# Crystals of two elements compared by formation energy and net spin moment per atom

The table below lists the formation energy and net spin moment per atom of 9 crystals of two elements, all calculated with PBE in Quantum ESPRESSO.

| crystal | structure | formation energy (eV/atom) | net moment per atom (μB) |
|---|---|---|---|
| FeCo7 | Cmm2 | 0.015 | 1.732 |
| Fe2Ni | cubic Laves | 0.176 | 1.661 |
| HfFe2 | cubic Laves | -0.347 | 1.094 |
| CoPd | Fd-3m | 0.101 | 1.076 |
| FePd3 | Fm-3m | -0.026 | 1.024 |
| CrCo3 | R-3m | 0.124 | 1.004 |
| MnSb4 | C2/m | 0.058 | 0.521 |
| Mg7Mn | Fm-3m | 0.120 | 0.460 |
| Ni2Cu | I4/mmm | 0.033 | 0.324 |

No crystal here goes above the formation energy of Fe2Ni, which is 0.176 eV/atom, or below that of HfFe2, which is -0.347 eV/atom. Knowing the net spin moment per atom of a crystal here tells you little about its formation energy. The mean formation energy is -0.045 eV/atom among the 4 crystals that contain iron, compared with 0.087 eV/atom among the rest.